The table below lists the distance to the site's neighbours, maximum atomic spin moment and maximum gap near the Fermi level of 10 point defects in crystals that contain oxygen, all calculated with r2SCAN0 in the unnamed plane-wave code.

| crystal | crystal structure | defect | mean distance to neighbours (Å) | max. spin moment of an atom (μB) | max. gap near the Fermi level (eV) |
|---|---|---|---|---|---|
| InGaZnO4 | R3m | Cr-doped, cell of 28 atoms | 2.04 | 2.694 | 4.4 |
| WO3 | P4/ncc | Rh-doped, cell of 32 atoms | 1.86 | 1.092 | 1.5 |
| ZrSiO4 | I4_1/amd | C-doped, cell of 36 atoms | 1.77 | 0.941 | 4.1 |
| GeO2 | P4_2/mnm | Na-doped, cell of 48 atoms | 2.08 | 0.590 | 2.5 |
| Ca2PtO4 | Pbam | N-doped, cell of 28 atoms | 1.99 | 0.690 | 3.6 |
| YGaO3 | Pnma | Zn-doped, cell of 40 atoms | 2.02 | 0.212 | 5.1 |
| NbGaO4 | C2/m | Pb-doped, cell of 36 atoms | 2.25 | 0.213 | 2.6 |
| Ta2VO6 | P4_2/mnm | Nb-doped, cell of 36 atoms | 1.98 | 2.386 | 2.5 |
| Ba3V2O8 | R-3m | 3.12% P | 2.21 | 0.430 | 2.7 |
| CaNi4O8 | R-3m | S-doped, cell of 26 atoms | 2.16 | 1.771 | 2.6 |

The maximum gap near the Fermi level does not follow the maximum atomic spin moment in any evident way here. A similar maximum atomic spin moment, 0.212 μB for Zn-doped YGaO3 and 0.213 μB for Pb-doped NbGaO4, does not mean a similar maximum gap near the Fermi level here: the values are 5.1 eV and 2.6 eV.